This table covers 11 crystals of the Cu3Au type and gives transverse speed of sound, minimum optical phonon frequency and lattice parameter a for each. The values come from PET-OMat-S calculations run in UPET.

| crystal | transverse speed of sound (km/s) | min. optical phonon at Γ (cm⁻¹) | a (Å) |
|---|---|---|---|
| AuPt3 | 1.4 | 104.14 | 4.011 |
| NbRh3 | 3.5 | 145.25 | 3.898 |
| CoAg3 | 1.6 | 100.30 | 4.033 |
| Th3Na | 1.5 | 62.03 | 5.043 |
| Fe3Sb | 2.4 | 126.94 | 3.793 |
| LuAl3 | 3.3 | 181.14 | 4.206 |
| ScPd3 | 2.3 | 127.03 | 4.007 |
| YGa3 | 2.3 | 77.73 | 4.293 |
| Co3Au | 2.7 | 94.61 | 3.700 |
| NbCo3 | 3.4 | 177.06 | 3.644 |
| PdIr3 | 2.6 | 110.58 | 3.886 |

Where the transverse speed of sound is higher, the minimum optical phonon frequency is mostly higher too. Co3Au breaks the tendency. With 2.7 km/s, its transverse speed of sound is higher than the 2.3 km/s of ScPd3. Its minimum optical phonon frequency of 94.61 cm⁻¹ is lower than the 127.03 cm⁻¹ of ScPd3. No crystal in the table exceeds LuAl3 in minimum optical phonon frequency, at 181.14 cm⁻¹. None falls below Th3Na, at 62.03 cm⁻¹.